**Density and volume per atom of crystals of space group Pm**

We calculated the density and volume per atom of 7 crystals of space group Pm. The method was PBEsol, and the runs were done in VASP 6.6.1. The mean atomic mass is not a calculated result. It follows directly from the formula.

```
crystal,mean atomic mass (u),density (g/cm³),volume per atom (Å³)
TaBiSe2O2,97,7.808,20.55
YAl2GaO6,31,4.558,11.24
GaInSb2,107,5.629,31.57
AlGa5Sb6,92,5.333,28.70
Si6Ge3Sn7,76,4.785,26.40
Ni3PdPt4Si8,80,9.727,13.74
LaY3Sc4O12,39,5.223,12.36
```

The density and the mean atomic mass tend to move together. A higher density usually comes with a higher mean atomic mass. There can be exceptions. Compare Ni3PdPt4Si8 with GaInSb2. The density is 9.727 g/cm³ for Ni3PdPt4Si8 and 5.629 g/cm³ for GaInSb2. The mean atomic mass is 80 u for Ni3PdPt4Si8 and 107 u for GaInSb2. So here the trend breaks, since the mean atomic mass of Ni3PdPt4Si8 is lower. Compare GaInSb2 with Ni3PdPt4Si8. The atoms of GaInSb2 weigh more on average. But they have more room each: 31.57 Å³ versus 13.74 Å³. Since density is mass per atom over volume per atom, that volume wins out. So GaInSb2 ends up less dense. Ni3PdPt4Si8 has the highest density here, 9.727 g/cm³. YAl2GaO6 has the lowest, 4.558 g/cm³. Now split the table. 3 crystals contain gallium. Their mean density is 5.173 g/cm³. The others average 6.886 g/cm³.